## Results for crystals of the CdI2 type: maximum zone-centre phonon frequency without LO shift, lattice parameter c and volume per atom

Using SIESTA 5.4.2 with vdW-DF-cx, we calculated the maximum zone-centre phonon frequency without LO shift, lattice parameter c and volume per atom of 10 crystals of the CdI2 type. The table summarizes the values.

| crystal | max. phonon at Γ, no LO shift (cm⁻¹) | c (Å) | volume per atom (Å³) |
|---|---|---|---|
| CoN2 | 547 | 3.87 | 8.307 |
| Co2Ag | 290 | 6.42 | 12.820 |
| PtS2 | 339 | 4.75 | 17.508 |
| NiSe2 | 274 | 4.94 | 18.229 |
| TiS2 | 374 | 5.62 | 18.504 |
| CoCl2 | 268 | 5.67 | 18.826 |
| PtSe2 | 221 | 5.11 | 20.814 |
| SnS2 | 328 | 5.72 | 22.704 |
| PtTe2 | 167 | 5.27 | 25.186 |
| HfTe2 | 183 | 6.67 | 29.819 |

At the upper end of the maximum zone-centre phonon frequency without LO shift values is CoN2, with 547 cm⁻¹. At the lower end is PtTe2, with 167 cm⁻¹. The volume per atom and the maximum zone-centre phonon frequency without LO shift mostly move in opposite directions. A crystal with a larger volume per atom usually has a lower maximum zone-centre phonon frequency without LO shift. Comparing TiS2 with Co2Ag shows an exception. The volume per atom of TiS2 is larger (18.504 Å³ against 12.820 Å³), while its maximum zone-centre phonon frequency without LO shift is higher (374 cm⁻¹ against 290 cm⁻¹).